### Table of band gaps for crystals of space group R-3m that contain oxygen

This table holds band gaps for 17 crystals of space group R-3m that contain oxygen. The values come from PBEsol calculations in Quantum ESPRESSO. Geometries were relaxed with PBE in a preceding step. Unlike the other columns, the mean atomic mass follows directly from the formula.

| crystal | mean atomic mass (u) | band gap (eV) |
|---|---|---|
| NiAg2O2 | 61.3 | 0.000 |
| WMoO6 | 47.0 | 0.179 |
| Re2PbO6 | 75.1 | 0.000 |
| Li7AgO4 | 18.4 | 2.148 |
| BeAg4O6 | 48.8 | 0.000 |
| Rb2O | 62.3 | 0.237 |
| LiNiO2 | 24.4 | 0.000 |
| BeAu4O6 | 81.2 | 0.363 |
| PbSb2O6 | 60.7 | 2.207 |
| Mg3ZnO4 | 25.3 | 3.074 |
| NiO | 37.3 | 0.599 |
| BeCu4O6 | 32.7 | 0.000 |
| Li7AuO4 | 25.8 | 2.529 |
| Li3Ni3RuO8 | 28.4 | 0.000 |
| BaSrO2 | 64.2 | 2.578 |
| CuAuO2 | 73.1 | 0.000 |
| MgZn4O5 | 36.6 | 1.174 |

NiAg2O2 (61.3 u) and PbSb2O6 (60.7 u) nearly match in mean atomic mass. In band gap they differ clearly, 0.000 eV against 2.207 eV. Mean atomic mass and band gap show no clear relation in this table.